The table below lists formation energy, density and volume per atom for 17 crystals that contain niobium, calculated with BEEF-vdW in VASP. The mean atomic mass in the table is not a result of the calculations. It follows directly from the chemical formula.

| crystal | structure | formation energy (eV/atom) | density (g/cm³) | mean atomic mass (u) | volume per atom (Å³) |
|---|---|---|---|---|---|
| ZrTa8Nb | P-1 | 0.05 | 14.4 | 163 | 18.8 |
| NbAs | I4_1md | -0.63 | 7.8 | 84 | 17.8 |
| NbAl | P4/mmm | -0.30 | 5.9 | 60 | 16.9 |
| Ba2NbO4 | I4/mmm | -2.86 | 6.2 | 62 | 16.5 |
| TiNbAl2 | P4/mmm | -0.37 | 4.9 | 49 | 16.5 |
| NbPb2O4 | I4/mmm | -1.75 | 8.7 | 82 | 15.7 |
| Nb3Co2Cu | P4/mmm | 0.01 | 8.7 | 77 | 14.6 |
| TiNb2Si6 | C222 | -0.54 | 5.1 | 45 | 14.5 |
| TiNbSi4 | F222 | -0.53 | 4.9 | 42 | 14.4 |
| NbAl5Ni4 | P4/mmm | -0.61 | 5.9 | 46 | 13.1 |
| NbAlPb2O6 | Fm-3m | -2.22 | 8.4 | 63 | 12.5 |
| Sr2NbAlO6 | Fm-3m | -3.09 | 5.3 | 39 | 12.2 |
| Ca2NbAlO6 | Fm-3m | -3.04 | 4.2 | 30 | 11.6 |
| HfNb3CN3 | Pm-3m | -1.04 | 9.5 | 64 | 11.2 |
| TaNbVN3 | P-6 | -1.00 | 9.4 | 61 | 10.8 |
| TaNbN2 | Amm2 | -1.03 | 11.6 | 75 | 10.8 |
| NbW2CN2 | Cm | -0.47 | 13.0 | 83 | 10.6 |

A higher mean atomic mass mostly goes together with a higher density in this table. One departure from this concerns NbAs and HfNb3CN3. Although the mean atomic mass of NbAs is higher, at 84 u against 64 u, its density is lower, at 7.8 g/cm³ against 9.5 g/cm³. That NbAs is less dense than HfNb3CN3, while having the heavier atoms, is explained by the space those atoms occupy. The volume per atom is 17.8 Å³, compared with 11.2 Å³ in HfNb3CN3, and this outweighs the difference in mass. Another exception is found for TiNbAl2 and Sr2NbAlO6. Although TiNbAl2 has the higher mean atomic mass (49 u, against 39 u for Sr2NbAlO6), its density of 4.9 g/cm³ is lower than that of Sr2NbAlO6, which is 5.3 g/cm³. The volume per atom accounts for the density of TiNbAl2 falling below that of Sr2NbAlO6 despite its heavier atoms: 16.5 Å³ for TiNbAl2, against 12.2 Å³. As density equals mean atomic mass divided by volume per atom, the extra room more than offsets the additional mass. Although NbAs and NbW2CN2 are close in mean atomic mass, at 84 u and 83 u, their density is 7.8 g/cm³ and 13.0 g/cm³ respectively.